### Crystals of two elements compared by density of states near the Fermi level, basal-plane product of resistivity and mean free path, c-axis Drude plasma energy and Fermi velocity

Calculations with PBEsol in VASP 6.6.1 supplied the density of states near the Fermi level, basal-plane product of resistivity and mean free path, c-axis Drude plasma energy and Fermi velocity shown for the 6 crystals of two elements in this table.

```
crystal         DOS within 0.2 eV of the Fermi level (states/eV per atom)  basal-plane product of resistivity and mean free path (×10⁻¹⁶ Ω m²)  c-axis Drude plasma energy (eV)  mean Fermi velocity (×10⁵ m/s)
AgSn3 (P-3m1)                                                        0.49                                                                7.664                             6.41                            9.25
ScC2 (P6/mmm)                                                        0.34                                                                8.029                             7.89                            6.51
CoPt (R-3m)                                                          1.04                                                                5.219                             5.51                            4.01
PdPt3 (P4/mmm)                                                       1.78                                                                3.915                             7.62                            3.28
PdPt3 (I4/mmm)                                                       1.82                                                                4.226                             6.35                            3.27
Co3Ir (P4/mmm)                                                       1.38                                                                4.546                             5.47                            2.92
```

The highest density of states near the Fermi level in the set belongs to PdPt3 (I4/mmm) (1.82 states/eV per atom), and the lowest belongs to ScC2 (0.34 states/eV per atom). On the whole, the density of states near the Fermi level runs against the basal-plane product of resistivity and mean free path. Where the basal-plane product of resistivity and mean free path is larger, the density of states near the Fermi level is usually lower.

Not every pair follows it, however. For PdPt3 (I4/mmm) the basal-plane product of resistivity and mean free path is 4.226 ×10⁻¹⁶ Ω m² and for PdPt3 (P4/mmm) it is 3.915 ×10⁻¹⁶ Ω m², so PdPt3 (I4/mmm) has the larger basal-plane product of resistivity and mean free path, but its density of states near the Fermi level of 1.82 states/eV per atom is higher than the 1.78 states/eV per atom found for PdPt3 (P4/mmm). A mean density of states near the Fermi level of 1.55 states/eV per atom is found for the 3 crystals that contain platinum, compared with 0.74 states/eV per atom for all other entries.